Crystals that contain cobalt: calculated Fermi velocity and maximum atomic spin moment

The values in this table were calculated, not taken from elsewhere: Fermi velocity and maximum atomic spin moment for 6 crystals that contain cobalt, from LDA runs in PySCF. The crystal structures had been relaxed with PBE before these calculations. Unlike the other columns, the mean atomic mass came from the formula alone.

```
crystal	structure	mean atomic mass (u)	mean Fermi velocity (×10⁵ m/s)	max. spin moment of an atom (μB)
VFeCoGe	F-43m	59.6	1.930	1.0
CoRu	CsCl type	80.0	3.016	1.4
CoRu	P-3m1	80.0	3.684	1.5
CoAg	CsCl type	83.4	3.196	1.8
CoAg	Cmmm	83.4	3.047	1.8
CoAgO2	P4/mmm	49.7	2.063	2.6
```

There was a general tendency for a higher mean atomic mass to go with a higher Fermi velocity. This did not hold for CoAg (Cmmm) compared with CoRu (P-3m1). With a higher mean atomic mass of 83.4 u against 80.0 u, CoAg (Cmmm) still had a lower Fermi velocity, 3.047 ×10⁵ m/s against 3.684 ×10⁵ m/s. In terms of Fermi velocity, CoRu (P-3m1) was at the top with 3.684 ×10⁵ m/s and VFeCoGe at the bottom with 1.930 ×10⁵ m/s.